## Results: change in volume per atom and substitution energy of copper-doped crystals

The table below lists the change in volume per atom and substitution energy of 12 copper-doped crystals, all calculated with LDA in VASP 6.6.1.

| crystal | crystal structure | defect | change in volume (%) | substitution energy (eV) |
|---|---|---|---|---|
| Fe7Co | Im-3m | Cu-doped, cell of 32 atoms | 0.2 | 0.581 |
| BaCdAsF | P4/nmm | Cu-doped, cell of 32 atoms | -1.5 | 0.717 |
| MgAg2 | Immm | Cu-doped, cell of 27 atoms | -1.7 | 0.875 |
| K2PtS2 | Immm | Cu-doped, cell of 35 atoms | -0.4 | 1.008 |
| ZnCd3S4 | P-43m | Cu-doped, cell of 32 atoms | -2.4 | 1.330 |
| MgZnCd2O4 | P3m1 | Cu-doped, cell of 32 atoms | -2.3 | 1.477 |
| Co3Ni2Si10 | C2/m | Cu-doped, cell of 30 atoms | 0.7 | 1.660 |
| ZnCdSn2O6 | R3 | Cu-doped, cell of 40 atoms | -1.6 | 2.176 |
| MgSnSeS | R3m | Cu-doped, cell of 28 atoms | -1.4 | 2.518 |
| Mg2PtSi | P6_3/mmc | Cu-doped, cell of 32 atoms | -0.3 | 2.584 |
| RbKCl2 | P4/mmm | Cu-doped, cell of 32 atoms | -1.1 | 3.963 |
| MgO | P4_2/mnm | Cu-doped, cell of 32 atoms | -0.1 | 5.336 |

Of all the entries, Cu-doped MgO comes out with the highest substitution energy (5.336 eV) and Cu-doped Fe7Co with the lowest substitution energy (0.581 eV). The table shows no clear relationship between the substitution energy and the change in volume per atom. The 3 crystals that contain oxygen have a mean substitution energy of 2.996 eV, compared with 1.693 eV for the rest. For the defect energies, the defects are neutral and the pure elements serve as the source and sink of atoms.